A table of gallium-doped crystals and their substitution energy and maximum gap near the Fermi level

SIESTA was used to compute the substitution energy and maximum gap near the Fermi level of 16 gallium-doped crystals with PBEsol. The table collects the results.

\begin{tabular}{lrrrr}
\hline
crystal & crystal structure & defect & substitution energy (eV) & max. gap near the Fermi level (eV) \\
\hline
KMgF3 & cubic perovskite & Ga-doped, cell of 40 atoms & 5.35 & 4.65 \\
HfSi2SnO8 & I-4m2 & Ga-doped, cell of 36 atoms & 5.31 & 2.55 \\
Zr2HfSiO8 & I-4 & Ga-doped, cell of 48 atoms & 4.71 & 4.05 \\
Si3N4 & P31c & Ga-doped, cell of 28 atoms & 3.75 & 4.52 \\
NaAlO2 & R-3m & Ga-doped, cell of 64 atoms & 2.97 & 4.77 \\
AlPO4 & I-4 & Ga-doped, cell of 30 atoms & 2.80 & 5.57 \\
ZrHfGe2O8 & I-4 & Ga-doped, cell of 24 atoms & 1.24 & 3.96 \\
HfGeO4 & Cmmm & Ga-doped, −0.8\% biaxial strain in the (010) plane, cell of 24 atoms & 0.92 & 2.01 \\
MgPbSeS & R3m & Ga-doped, cell of 28 atoms & 0.85 & 0.56 \\
MgCd3Te4 & R3m & Ga-doped, cell of 32 atoms & 0.80 & 0.65 \\
Cs2SnI6 & Fm-3m & Ga-doped, cell of 36 atoms & 0.41 & 0.44 \\
Si5Ge3 & R3m & Ga-doped, cell of 32 atoms & 0.41 & 0.30 \\
AlCuTe2 & I-42d & Ga-doped, cell of 32 atoms & 0.26 & 1.01 \\
MgZn3O4 & P3m1 & Ga-doped, cell of 48 atoms & 0.01 & 0.94 \\
CrCuSnS4 & Imma & Ga-doped, cell of 28 atoms & -0.03 & 0.46 \\
Hf2SiSnO8 & I-4m2 & Ga-doped, cell of 48 atoms & -0.22 & 3.35 \\
\hline
\end{tabular}

At the top for maximum gap near the Fermi level stands Ga-doped AlPO4, with 5.57 eV. At the bottom stands Ga-doped Si5Ge3, with 0.30 eV. The maximum gap near the Fermi level and the substitution energy tend to rise together. Where the maximum gap near the Fermi level is larger, the substitution energy is usually higher too. Ga-doped Hf2SiSnO8 and Ga-doped MgPbSeS go against the trend. The maximum gap near the Fermi level is 3.35 eV for Ga-doped Hf2SiSnO8 and 0.56 eV for Ga-doped MgPbSeS. But the substitution energy is -0.22 eV for Ga-doped Hf2SiSnO8 and 0.85 eV for Ga-doped MgPbSeS, so it is lower for Ga-doped Hf2SiSnO8. Group the crystals by whether they contain oxygen. The 8 that do have a mean maximum gap near the Fermi level of 3.40 eV. The others have 1.57 eV. These are neutral defects. The energies count atoms as coming from, or going to, the pure elements.